## Crystals of space group R-3m, Fermi velocity and density of states near the Fermi level

This entry lists 6 crystals of space group R-3m together with their Fermi velocity and density of states near the Fermi level, which I obtained from r2SCAN calculations in VASP. Before these calculations I relaxed the structures with PBEsol. The column with mean atomic mass is taken from the formula, not from any calculation.

```
crystal  mean atomic mass (u)  mean Fermi velocity (×10⁵ m/s)  DOS within 0.2 eV of the Fermi level (states/eV per atom)
NbMoN2                   54.2                           5.590                                                       0.63
TiTaSi2                  71.2                           4.442                                                       0.55
AlSb                     74.4                          14.100                                                       0.50
InNi                     86.8                           6.327                                                       0.47
CoSn                     88.8                           3.548                                                       0.82
AgInTe2                 119.5                           6.150                                                       0.48
```

The highest Fermi velocity here belongs to AlSb, at 14.100 ×10⁵ m/s. At the other end is CoSn, with 3.548 ×10⁵ m/s. Where the density of states near the Fermi level is higher, the Fermi velocity tends to be lower, with some exceptions. NbMoN2 does not fit this: its density of states near the Fermi level is higher than that of TiTaSi2 (0.63 states/eV per atom against 0.55 states/eV per atom), yet its Fermi velocity is higher (5.590 ×10⁵ m/s against 4.442 ×10⁵ m/s).